The following table holds 14 crystals of space group R-3m together with their minimum optical phonon frequency and density, all calculated by me with PBEsol in the unnamed plane-wave code.

```
crystal  min. optical phonon at Γ (cm⁻¹)  density (g/cm³)
BaPd4O8                             -144              5.6
GaAlN2                               197              5.9
GaCuS2                                76              4.3
CuAuSn                                34             11.2
HfNbSi2                              140              7.8
SrReF6                               -54              6.0
Hf2GaC                               118             11.5
Sc3S2                                134              3.5
ScAuO2                               111              8.4
Mg3In2                                75              4.4
GaIn4N5                               73              8.3
Ga2CO                               -188              6.8
GaAgO2                                84              7.3
PtRh                                 126             17.3
```

The minimum optical phonon frequency and the density do not appear to be related in any clear way here. In this table PtRh has the highest density, 17.3 g/cm³, and Sc3S2 the lowest, 3.5 g/cm³.

I should point out how to read the minus sign in the phonon table. A negative frequency there marks an imaginary one, which tells us that this form of the structure is not stable.